For 9 sheets that contain selenium, the table gives the minimum direct gap and energy above the bulk. The calculations used PBE+D3(BJ) as implemented in VASP 6.6.1.

```
crystal,form,minimum direct gap (eV),energy above the bulk (J/m²)
PtSe2,single layer,1.56,0.646
WMo2Se6,2 layers,1.43,0.574
Nb2W3Se5S5,single layer,0.22,0.567
HgSnSe2,4 layers,0.81,0.513
Pt3SnSe6S2,single layer,1.07,0.501
HfPt2Se5S,single layer,1.04,0.485
Sc2Sb2Te5Se,single layer,0.30,0.428
Ga4TeSe2S,2 layers,1.37,0.329
Ga3InSe2S2,2 layers,1.62,0.295
```

Of all entries, PtSe2 has the highest energy above the bulk (0.646 J/m²). Ga3InSe2S2 has the lowest (0.295 J/m²). The minimum direct gap shows no clear trend with the energy above the bulk. For the 5 crystals that contain sulfur, the mean energy above the bulk is 0.435 J/m², against 0.540 J/m² for the rest.